For 6 films that contain chlorine, band gap and ionisation energy as calculated with revTPSS using VASP. Geometries come from a relaxation with r2SCAN.

```
crystal,crystal structure,film,band gap (eV),ionisation energy (eV)
CsAgCl2(001),Cmcm,11.1 Å,2.92,5.43
LiAgCl2(10-10),R-3m,8.6 Å,2.05,5.89
LiCl(110),rock salt,14.3 Å,5.53,6.79
Cs2SnCl6(111),Fm-3m,6.2 Å,3.29,6.88
KClO3(010),P2_1/m,5.6 Å,5.91,6.91
CsClO4(001),F-43m,8.1 Å,6.01,7.11
```

CsClO4(001) has the highest ionisation energy (7.11 eV), and CsAgCl2(001) has the lowest ionisation energy (5.43 eV). Crystals with a larger band gap mostly have a higher ionisation energy. An exception is CsAgCl2(001): its band gap is larger than that of LiAgCl2(10-10) (2.92 eV against 2.05 eV), yet its ionisation energy is lower (5.43 eV against 5.89 eV).